**Crystals that contain lanthanum: calculated density, net spin moment per atom and volume per atom**

For 12 crystals that contain lanthanum, the density, net spin moment per atom and volume per atom were computed with PBE. The program used was Quantum ESPRESSO. The table summarises the results.

```
crystal,structure,density (g/cm³),net moment per atom (μB),volume per atom (Å³)
LaFe4Sb12,Im-3,7.8,0.057,22.9
KLaCrO4,Cmcm,5.2,0.285,13.3
LaFeO3,P3m1,5.6,1.000,14.3
Ba2LaRuO6,R-3,6.3,0.300,16.0
LaFe4As12,Im-3,7.1,0.032,17.3
La2MnRuSi2,P-4m2,6.4,0.358,21.2
La2NiSiO6,P4/mmm,6.8,0.054,11.2
LaFeSO2,P4/mmm,5.9,0.668,14.5
LaCoO3,Imma,7.1,0.265,11.4
Ba2LaFeO6,Fm-3m,6.2,0.300,15.1
NaLaRu2O6,P4/mmm,6.3,0.116,12.2
Ba2LaIrO6,R-3,7.2,0.200,16.1
```

Among these crystals, the density is highest for LaFe4Sb12 and lowest for KLaCrO4, with values of 7.8 g/cm³ and 5.2 g/cm³ respectively. There is a general tendency for the net spin moment per atom to be smaller where the density is higher. Not every crystal fits this picture. For La2MnRuSi2 the density is 6.4 g/cm³, which is higher than the 5.2 g/cm³ of KLaCrO4, but for KLaCrO4 the net spin moment per atom is 0.285 μB, and that of La2MnRuSi2, 0.358 μB, is larger. The 9 crystals that contain oxygen have a mean density of 6.3 g/cm³, while the others have a mean of 7.1 g/cm³.